**Computed substitution energy and change in volume per atom for a set of iron-doped crystals**

Calculated values of substitution energy and change in volume per atom are given for 14 iron-doped crystals. All calculations were carried out in MACE at the MACE-MPA-0+D3(BJ) level.

```
crystal,crystal structure,defect,substitution energy (eV),change in volume (%)
MoS2,P6_3/mmc,"Fe-doped, cell of 24 atoms",2.36,0.11
WMo3S8,Pmm2,"Fe-doped, cell of 24 atoms",2.30,0.40
WMo2S6,Cm,"Fe-doped, cell of 27 atoms",2.28,-0.10
Mo2SeS3,P-6m2,"Fe-doped, cell of 36 atoms",2.09,-0.11
W2Mo2Se5S3,P3m1,"Fe-doped, cell of 36 atoms",2.04,0.12
W2SeS3,C2/m,"Fe-doped, cell of 24 atoms",1.93,0.10
Ga3AlAs4,Pm,"Fe-doped, cell of 32 atoms",1.57,-0.85
Ga3Te2Se,C2/m,"Fe-doped, cell of 36 atoms",1.50,-0.07
Al2Ga3As5,R3m,"Fe-doped, cell of 30 atoms",1.47,-0.83
Mo4Te3Se2S3,P3m1,"Fe-doped, cell of 36 atoms",1.39,-0.46
Ga3In2As4P,R3m,"Fe-doped, cell of 30 atoms",1.38,-0.92
W4Se7S,P3m1,"Fe-doped, cell of 36 atoms",1.31,-0.37
IrSi,P2_13,"Fe-doped, cell of 32 atoms",0.20,-0.88
Co8Si7Ge,R3,"Fe-doped, cell of 32 atoms",-0.06,-0.15
```

The substitution energies roughly follow the changes in volume per atom, with the higher substitution energies found mostly among the crystals of larger change in volume per atom. Compare Fe-doped Co8Si7Ge and Fe-doped Ga3AlAs4: the change in volume per atom is larger for Fe-doped Co8Si7Ge (-0.15 % against -0.85 %), whereas the substitution energy of Fe-doped Co8Si7Ge is lower (-0.06 eV against 1.57 eV). This does not follow the tendency.

A mean change in volume per atom of -0.87 % is obtained for the 3 crystals that contain arsenic, compared with -0.13 % for the others. Of the crystals listed, Fe-doped WMo3S8 has the largest change in volume per atom, 0.40 %, and Fe-doped Ga3In2As4P has the smallest change in volume per atom, -0.92 %.